Ionisation energy, minimum direct gap and electron affinity of films with (001) faces that contain oxygen

For 6 films with (001) faces that contain oxygen, the table reports the ionisation energy, minimum direct gap and electron affinity. These are calculated values: SIESTA was used with vdW-DF-cx throughout. Structural relaxation was done beforehand with PBEsol, and the values here were calculated on those structures.

```json
[
  {"crystal": "La2O3(001)", "crystal structure": "P-3m1", "film": "18.1 Å", "ionisation energy (eV)": 5.4, "minimum direct gap (eV)": 4.0, "electron affinity (eV)": 1.509},
  {"crystal": "ZrGeO4(001)", "crystal structure": "I4_1/a", "film": "7.9 Å", "ionisation energy (eV)": 7.4, "minimum direct gap (eV)": 3.9, "electron affinity (eV)": 3.512},
  {"crystal": "HfO2(001)", "crystal structure": "Pbca", "film": "10.1 Å", "ionisation energy (eV)": 7.1, "minimum direct gap (eV)": 3.4, "electron affinity (eV)": 3.849},
  {"crystal": "Ba2ZrO4(001)", "crystal structure": "I4/mmm", "film": "20.2 Å", "ionisation energy (eV)": 3.3, "minimum direct gap (eV)": 3.1, "electron affinity (eV)": 0.379},
  {"crystal": "ZrTiO4(001)", "crystal structure": "P2_1", "film": "10.1 Å", "ionisation energy (eV)": 4.2, "minimum direct gap (eV)": 2.7, "electron affinity (eV)": 1.528},
  {"crystal": "Al4GeO8(001)", "crystal structure": "C2/m", "film": "15.1 Å", "ionisation energy (eV)": 6.7, "minimum direct gap (eV)": 1.9, "electron affinity (eV)": 4.779}
]
```

ZrGeO4(001) has the highest ionisation energy in this set, 7.4 eV, while Ba2ZrO4(001) has the lowest, 3.3 eV. Looking at the ionisation energy and the electron affinity side by side, the two tend to rise together.

Not every pair follows the trend. ZrGeO4(001), whose ionisation energy is higher than that of Al4GeO8(001) (7.4 eV versus 6.7 eV), has an electron affinity of 3.512 eV, which is smaller than the 4.779 eV found for Al4GeO8(001). The mean ionisation energy is 5.0 eV for the 3 crystals that contain zirconium and 6.4 eV for all the others.